Calculated defect formation energy, outward shift of the neighbours and gap between filled and empty levels for point defects in crystals that contain zinc

The table below holds defect formation energy, outward shift of the neighbours and gap between filled and empty levels for 8 point defects in crystals that contain zinc. All values were calculated with HSE06 using the unnamed plane-wave code.

```
crystal      crystal structure                                                       defect  defect formation energy (eV)  mean outward shift of neighbours (Å)  gap between filled and empty levels (eV)
ZnN6                        C2                    N vacancy (site 6 of 8), cell of 41 atoms                         0.323                                −0.552                                      2.45
Zn3Hg2Se5                  R3m                   Se vacancy (site 2 of 5), cell of 29 atoms                         1.765                                −0.379                                      1.11
Zn3Cd4SeS6                 R3m                    S vacancy (site 6 of 6), cell of 41 atoms                         2.927                                −0.310                                      1.85
ScZn3GaO6                  R3m                    O vacancy (site 1 of 6), cell of 32 atoms                         4.394                                −0.116                                      2.95
Zn7Te4S3                  Imm2                    S vacancy (site 1 of 2), cell of 27 atoms                         3.711                                −0.090                                      1.51
MgZn6Te2Se5                R3m                   Se vacancy (site 4 of 5), cell of 41 atoms                         3.739                                −0.019                                      1.39
ZnCd4Te4Se               I-4m2  Cd-on-Te antisite (next to 2 Cd and 2 Zn), cell of 30 atoms                         3.536                                −0.002                                      0.69
Zn3CdHg3Te7                R3m            Hg-on-Zn antisite (site 1 of 3), cell of 42 atoms                         0.590                                 0.133                                      0.69
```

Crystals with a larger gap between filled and empty levels mostly have a smaller outward shift of the neighbours. Counterexample: gap between filled and empty levels of the O vacancy in ScZn3GaO6 is larger than that of the Se vacancy in Zn3Hg2Se5 (2.95 eV, 1.11 eV), yet the outward shift of the neighbours of the O vacancy in ScZn3GaO6 is larger (−0.116 Å, −0.379 Å).